Survey of density, shear modulus and maximum zone-centre phonon frequency without LO shift across crystals of space group Pmmm

The density, shear modulus and maximum zone-centre phonon frequency without LO shift tabulated here were calculated for 8 crystals of space group Pmmm. The calculations used PET-OMat-S and were run in UPET 0.3.1.

| crystal | density (g/cm³) | shear modulus (GPa) | max. phonon at Γ, no LO shift (cm⁻¹) |
|---|---|---|---|
| MnFe2Ni7Pt2 | 11.1 | 93.17 | 264.30 |
| Hf2GaRh | 12.3 | 28.36 | 188.56 |
| Ta2Ni5Pd5 | 11.9 | 79.23 | 226.98 |
| Ba2LaNi3O7 | 6.2 | 54.42 | 582.94 |
| Cd2Sn2TeSe3 | 6.3 | 23.18 | 127.53 |
| Y3Sc4InN8 | 5.4 | 117.09 | 633.58 |
| GaFe2Cu2Ag3 | 9.0 | 32.98 | 212.49 |
| Cr3GeO8 | 5.0 | 81.70 | 744.09 |

There is a general tendency for the density to be lower where the maximum zone-centre phonon frequency without LO shift is higher, although the pattern is not strict. One departure from the trend involves Ta2Ni5Pd5 and Cd2Sn2TeSe3. The maximum zone-centre phonon frequency without LO shift is 226.98 cm⁻¹ for Ta2Ni5Pd5 and 127.53 cm⁻¹ for Cd2Sn2TeSe3, whereas the density is 11.9 g/cm³ and 6.3 g/cm³ respectively, so the density of Ta2Ni5Pd5 is higher despite its higher maximum zone-centre phonon frequency without LO shift. Of the crystals listed, Hf2GaRh has the highest density, at 12.3 g/cm³, and Cr3GeO8 the lowest density, at 5.0 g/cm³.

It should be borne in mind that some of these crystals exist only on paper, as calculations such as these cannot establish whether each can be made.